The following table summarizes calculated band gaps for 7 crystals that contain nitrogen. The calculations employed r2SCAN+rVV10 as implemented in the unnamed plane-wave code. The mean atomic mass is fixed by the chemical formula and therefore does not depend on the calculations.

| crystal | structure | band gap (eV) | mean atomic mass (u) |
|---|---|---|---|
| Si3N4 | P6_3/m | 5.0 | 20.0 |
| LaTiO2N | Imma | 1.3 | 46.6 |
| AlN | Cmcm | 3.4 | 20.5 |
| AgNO3 | R3m | 2.0 | 34.0 |
| NH4Br | P4/nmm | 4.9 | 16.3 |
| GaN | I4mm | 0.8 | 41.9 |
| AlN | rock salt | 5.5 | 20.5 |

Among the crystals considered, AlN (rock salt) has the largest band gap (5.5 eV), while GaN has the smallest (0.8 eV). The mean atomic mass generally runs counter to the band gap, being lower in crystals whose band gap is larger. One departure from the trend concerns AlN (rock salt) and NH4Br: the band gap of AlN (rock salt) is larger (5.5 eV versus 4.9 eV), yet its mean atomic mass (20.5 u) is higher than that of NH4Br (16.3 u).